**Crystals of space group Pmn2_1, calculated shear modulus and minimum optical phonon frequency**

Table lists 9 crystals of space group Pmn2_1 with shear modulus and minimum optical phonon frequency, calculated with MACE-MPA-0 in MACE 0.3.16.

| crystal | shear modulus (GPa) | min. optical phonon at Γ (cm⁻¹) |
|---|---|---|
| VWO5 | 54.3 | 35 |
| TiCu2Mo | 32.8 | 54 |
| NiCu2Sn | 44.0 | 86 |
| TiNbSe4 | 42.3 | 60 |
| In2SeS | 11.3 | 35 |
| MnFeB2 | 181.1 | 189 |
| NbCo2MoSi2 | 116.1 | 127 |
| HfIr2MoSi2 | 92.5 | 76 |
| MnCoSeC | 36.6 | 84 |

In most rows a higher shear modulus goes with a higher minimum optical phonon frequency. VWO5 and MnCoSeC go against the trend. Shear modulus: 54.3 GPa and 36.6 GPa. Minimum optical phonon frequency: 35 cm⁻¹ and 84 cm⁻¹, so the minimum optical phonon frequency of VWO5 is lower.